Computed density and mean nearest-neighbour distance of crystals of space group Pm that contain nitrogen

Below you find the density and mean nearest-neighbour distance for 11 crystals of space group Pm that contain nitrogen. The numbers are calculated values. We used PBE in VASP. No calculation is behind the mean atomic mass. You can read it off the formula.

```
crystal      mean atomic mass (u)  density (g/cm³)  mean nearest-neighbour distance (Å)
AlGa3In4PN7                 51.53            5.845                                2.044
Al2InBN4                    29.45            4.597                                1.773
Ge3P2N2                     43.98            4.437                                2.032
GaBPN                       31.38            4.267                                1.781
AlIn3AsN3                   61.05            5.819                                2.115
MgScGaSnN4                  39.22            4.731                                2.036
Ga3SbN4                     48.37            6.089                                1.986
GaSbAsN                     70.10            5.764                                2.188
Lu2Y2N3F3                   62.68            7.130                                2.229
Si4GeSnN8                   29.70            4.134                                1.778
Ta6AsCN4                   102.39           13.095                                2.125
```

The largest mean nearest-neighbour distance belongs to Lu2Y2N3F3 (2.229 Å). The smallest mean nearest-neighbour distance belongs to Al2InBN4 (1.773 Å). Crystals with a larger mean nearest-neighbour distance tend to have a higher mean atomic mass as well.

MgScGaSnN4 and Ga3SbN4 break the pattern. MgScGaSnN4 has the larger mean nearest-neighbour distance, at 2.036 Å against 1.986 Å. Its mean atomic mass, 39.22 u, is lower than the 48.37 u of Ga3SbN4. The mean nearest-neighbour distance of AlIn3AsN3 is 2.115 Å, that of Ta6AsCN4 is 2.125 Å. These are close. Yet the mean atomic mass is 61.05 u for AlIn3AsN3 and 102.39 u for Ta6AsCN4. These results say nothing about whether each crystal can be made. Some of them exist only on paper.